Calculated data: band gaps of 13 crystals of space group I-4. Method: r2SCAN. Program: GPAW. Mean atomic mass does not depend on the calculations. The formula fixes it.

| crystal | band gap (eV) | mean atomic mass (u) |
|---|---|---|
| CuAg2AsSe4 | 0.0 | 83.8 |
| BeSn2PbAs4 | 0.0 | 94.2 |
| BeCuSn2As4 | 0.0 | 76.2 |
| CuAgHgGeSe4 | 0.0 | 95.1 |
| AlGaInBiSb4 | 0.0 | 113.4 |
| Cu2HgGeS4 | 0.4 | 66.1 |
| In2HgTe4 | 1.0 | 134.4 |
| Al4As2PN | 1.3 | 37.8 |
| AlGa4As5 | 1.3 | 68.0 |
| HfGe5N8 | 1.9 | 46.7 |
| BPS4 | 2.8 | 28.3 |
| LaHf2TaO8 | 4.4 | 67.1 |
| KLaZrSnO6 | 4.5 | 48.4 |

Mean atomic mass and band gap tend to move in opposite directions. Where the mean atomic mass is higher, the band gap is mostly smaller. In2HgTe4 goes against this: its mean atomic mass is higher than that of CuAg2AsSe4 (134.4 u against 83.8 u), yet its band gap is larger (1.0 eV against 0.0 eV). The mean band gap is 0.1 eV over the 4 crystals that contain copper. Over the others it is 1.9 eV.